The table lists the ionisation energy, surface energy, minimum direct gap and electron affinity of 10 films that contain beryllium. All values were calculated with PBEsol in Quantum ESPRESSO 7.5.

```
crystal,crystal structure,film,ionisation energy (eV),surface energy (J/m²),minimum direct gap (eV),electron affinity (eV)
ZnBeGeSnP4(100),I-4,13.5 Å,5.01,1.1,0.23,4.9
BeSiP2(11-20),R3m,7.2 Å,5.50,1.1,0.86,5.1
Be2Cd3TeS4(100),I-4m2,3.9 Å,4.43,0.3,1.29,3.1
Be3HgSe2S2(11-20),R3m,9.1 Å,5.30,0.2,1.46,3.9
ZnBeHgTe3(010),Cm,4.3 Å,5.30,0.2,1.86,3.5
Be4CdSe5(100),I-4m2,3.7 Å,5.18,0.4,2.14,3.0
BeSe(110),zinc blende,5.4 Å,6.10,0.7,2.16,4.4
ZnBe3O4(110),Amm2,6.4 Å,6.08,1.3,2.53,3.6
BeCdSeS(11-20),R3m,3.9 Å,6.29,0.3,2.79,3.5
Zn3BeSeS3(11-20),R3m,3.8 Å,6.21,0.4,3.11,3.1
```

- The ionisation energy is highest for BeCdSeS(11-20) (6.29 eV) and lowest for Be2Cd3TeS4(100) (4.43 eV).
- On the whole, the ionisation energy and the minimum direct gap rise together, though not in every case.
- BeSiP2(11-20) and Be4CdSe5(100) are an exception. BeSiP2(11-20) has a higher ionisation energy than Be4CdSe5(100) (5.50 eV and 5.18 eV), but a smaller minimum direct gap (0.86 eV and 2.14 eV).
- Crystals that contain selenium (5 of them) average 5.82 eV in ionisation energy, against 5.26 eV for the remainder.